**Computed density of states near the Fermi level and distance to the site's neighbours for a set of niobium-doped crystals**

For 6 niobium-doped crystals, the density of states near the Fermi level and distance to the site's neighbours are given in the following table. The values were obtained from calculations with PBE in Quantum ESPRESSO.

```
crystal,crystal structure,defect,DOS within 0.4 eV of the Fermi level (states/eV per atom),mean distance to neighbours (Å)
Co,fcc,"Nb-doped, cell of 27 atoms",1.132,2.565
CrC,rock salt,"Nb-doped, cell of 32 atoms",0.793,2.142
TaB2,P6/mmm,"Nb-doped, +0.75% biaxial strain in the (0001) plane, cell of 24 atoms",0.321,2.450
HfN,rock salt,"Nb-doped, cell of 54 atoms",0.297,2.307
ZrHfCN,R3m,"Nb-doped, cell of 28 atoms",0.254,2.301
TaSiC2,P3m1,"Nb-doped, +1.5% biaxial strain in the (0001) plane, cell of 32 atoms",0.244,2.101
```

The smallest distance to the site's neighbours in this set, 2.101 Å, belongs to Nb-doped TaSiC2, and the largest distance to the site's neighbours, 2.565 Å, belongs to Nb-doped Co. In general, the density of states near the Fermi level tends to be higher where the distance to the site's neighbours is larger. This is a tendency, not a strict rule. An exception to this tendency is formed by Nb-doped HfN and Nb-doped CrC. The distance to the site's neighbours of Nb-doped HfN is larger (2.307 Å against 2.142 Å), yet its density of states near the Fermi level (0.297 states/eV per atom) is lower than that of Nb-doped CrC (0.793 states/eV per atom). If only the 3 crystals that contain carbon are considered, a mean distance to the site's neighbours of 2.181 Å is obtained, compared with 2.441 Å for the remaining crystals.